## Calculated defect formation energy, maximum shift of a host atom and outward shift of the neighbours for point defects in crystals that contain zirconium

The table lists the defect formation energy, maximum shift of a host atom and outward shift of the neighbours of 8 point defects in crystals that contain zirconium, calculated with SevenNet-l3i5 in SevenNet.

```json
[
  {"crystal": "ZrSi2", "crystal structure": "Cmcm", "defect": "Zr vacancy, cell of 29 atoms", "defect formation energy (eV)": 1.98, "max. shift of a host atom (Å)": 0.21, "mean outward shift of neighbours (Å)": -0.154},
  {"crystal": "ZrO2", "crystal structure": "Ccce", "defect": "O vacancy, +2% biaxial strain in the (110) plane, cell of 23 atoms", "defect formation energy (eV)": 1.05, "max. shift of a host atom (Å)": 0.10, "mean outward shift of neighbours (Å)": -0.046},
  {"crystal": "ZrHfO4", "crystal structure": "P2_1/m", "defect": "Hf-on-Zr antisite, cell of 24 atoms", "defect formation energy (eV)": -0.58, "max. shift of a host atom (Å)": 0.03, "mean outward shift of neighbours (Å)": -0.028},
  {"crystal": "Zr4Hf", "crystal structure": "P-6m2", "defect": "Hf vacancy, cell of 39 atoms", "defect formation energy (eV)": 1.27, "max. shift of a host atom (Å)": 0.17, "mean outward shift of neighbours (Å)": 0.001},
  {"crystal": "ZrMn2", "crystal structure": "cubic Laves", "defect": "Mn vacancy, cell of 23 atoms", "defect formation energy (eV)": 1.65, "max. shift of a host atom (Å)": 0.08, "mean outward shift of neighbours (Å)": 0.015},
  {"crystal": "ZrN", "crystal structure": "NiAs type", "defect": "Zr vacancy, cell of 35 atoms", "defect formation energy (eV)": 0.30, "max. shift of a host atom (Å)": 0.13, "mean outward shift of neighbours (Å)": 0.116},
  {"crystal": "K2ZrSb2S6", "crystal structure": "P-3", "defect": "Sb vacancy, cell of 32 atoms", "defect formation energy (eV)": 2.19, "max. shift of a host atom (Å)": 0.73, "mean outward shift of neighbours (Å)": 0.278},
  {"crystal": "Na3ZrF8", "crystal structure": "Cmcm", "defect": "Na vacancy (site 2 of 2), cell of 23 atoms", "defect formation energy (eV)": 5.95, "max. shift of a host atom (Å)": 1.96, "mean outward shift of neighbours (Å)": 0.413}
]
```

The Hf-on-Zr antisite in ZrHfO4 shows the smallest maximum shift of a host atom, 0.03 Å, and the Na vacancy in Na3ZrF8 the largest, 1.96 Å. The table shows a tendency for the maximum shift of a host atom to increase with the defect formation energy. Compare the Mn vacancy in ZrMn2 with the Zr vacancy in ZrN: the Mn vacancy in ZrMn2 has the higher defect formation energy (1.65 eV versus 0.30 eV) but the smaller maximum shift of a host atom (0.08 Å versus 0.13 Å).

The defect energies are for neutral defects, with atoms exchanged with the pure elements.